Calculated band gap and layer spacing, sheets that contain tungsten

Runs in SIESTA with LDA gave the band gap and layer spacing of the 13 sheets that contain tungsten listed in the table.

```
crystal       form  band gap (eV)  layer spacing (Å)
WTeSe     2 layers          1.104             6.7154
TaWS4     2 layers          0.000             5.8329
W2TeSe3   2 layers          1.048             6.5426
WS2       4 layers          0.925             5.9929
WMoSe2S2  2 layers          1.104             6.2013
NbWTe4    2 layers          0.000             6.6938
WMoSe4    3 layers          1.027             6.4194
WSeS      2 layers          1.289             6.2588
Cu2WS4    2 layers          1.503             4.7776
WTe2      2 layers          0.954             6.8415
WSe2      2 layers          1.208             6.3322
WMoS4     3 layers          0.927             5.9844
NbWI2N2   2 layers          0.000             5.8932
```

Although the layer spacing was almost equal for WTeSe and NbWTe4 (6.7154 Å, 6.6938 Å), the band gap was 1.104 eV for WTeSe and 0.000 eV for NbWTe4. No clear relation between the layer spacing and the band gap was seen in this table.